The table collects the calculated substitution energy, change in volume per atom and distance to the site's neighbours of 9 point defects in crystals that contain mercury, obtained with PET-OMAD-S as implemented in UPET.

```
crystal       crystal structure                      defect  substitution energy (eV)  change in volume (%)  mean distance to neighbours (Å)
KHg2                       Imma  Na-doped, cell of 24 atoms                      0.14                -1.981                           3.7011
Hg2TeSe                     R3m  Zn-doped, cell of 28 atoms                     -0.71                -1.698                           2.5752
HgPd                     P4/mmm  Ga-doped, cell of 32 atoms                     -0.57                -0.811                           2.8213
Cu3HgC                     R-3m  Au-doped, cell of 35 atoms                     -0.19                -0.730                           2.7415
LaHg                  CsCl type  Na-doped, cell of 32 atoms                      0.55                -0.686                           3.3045
HgSe                zinc blende   P-doped, cell of 54 atoms                      0.98                -0.643                           2.4358
Ag2HgSnSe2S2                 C2  Te-doped, cell of 32 atoms                      0.29                 1.022                           2.7699
Ba2CuHgS4                P4/mmm  Ga-doped, cell of 32 atoms                      0.40                 1.295                           2.0718
Cd3HgSe2S2                 Pmm2  Sb-doped, cell of 32 atoms                      1.75                 1.924                           2.6944
```

In most cases, the substitution energy is higher where the change in volume per atom is larger. Counter to the trend, Ga-doped HgPd shows a substitution energy of -0.57 eV, which is lower than the 0.14 eV found for Na-doped KHg2, even though Ga-doped HgPd has the larger change in volume per atom (-0.811 % against -1.981 %). Values of the change in volume per atom range from -1.981 % for Na-doped KHg2 to 1.924 % for Sb-doped Cd3HgSe2S2. When the table is divided into the 3 crystals that contain sulfur and the others, mean changes in volume per atom of 1.414 % and -1.091 % are found, respectively.

All defects considered are neutral. Their energies are given for atoms exchanged with the pure elements.